We report the Fermi velocity and volume per atom of 9 crystals that contain tungsten. All values were computed with r2SCAN+rVV10 in VASP.

| crystal | structure | mean Fermi velocity (×10⁵ m/s) | volume per atom (Å³) |
|---|---|---|---|
| RuW | P4/mmm | 6.312 | 14.711 |
| AlW3 | P2/m | 4.237 | 15.381 |
| WMo2 | CdI2 type | 8.093 | 15.640 |
| NiW2 | fluorite | 4.009 | 15.666 |
| WMo | P4/mmm | 6.874 | 16.116 |
| TaW3 | P2/m | 7.942 | 16.121 |
| AgW | CsCl type | 3.888 | 16.215 |
| TaW | Cmmm | 6.580 | 16.651 |
| PtW2 | fluorite | 4.324 | 18.371 |

The volume per atom reaches its maximum of 18.371 Å³ for PtW2. Its minimum, 14.711 Å³, belongs to RuW. No systematic dependence of the volume per atom on the Fermi velocity appears in these data.